## Work function and density of states near the Fermi level of films that contain silicon

This table gives 7 films that contain silicon and their work function and density of states near the Fermi level. All values come from LDA calculations run in GPAW 26.7.0. Structure relaxation was done earlier, with PBEsol.

```
crystal,crystal structure,film,work function (eV),DOS within 0.2 eV of the Fermi level (states/eV per atom)
MoSiO4(100),Cmmm,12.7 Å,6.122,0.2
BaSi2(11-20),P6/mmm,8.2 Å,3.390,0.3
CaSi2(10-11),R-3m,16.1 Å,4.088,0.4
Sc2Pt3Si2(010),–,"13 Å, Sc at the surface",3.913,0.4
CoSi2(111),fluorite,15.4 Å,5.210,0.5
TiSi2(010),Fddd,8.2 Å,4.713,0.5
TiSiGe(010),C2/c,4.2 Å,4.791,0.8
```

Knowing the density of states near the Fermi level of a crystal in this table says little about its work function. TiSiGe(010) has the highest density of states near the Fermi level in the table (0.8 states/eV per atom). The lowest belongs to MoSiO4(100) (0.2 states/eV per atom).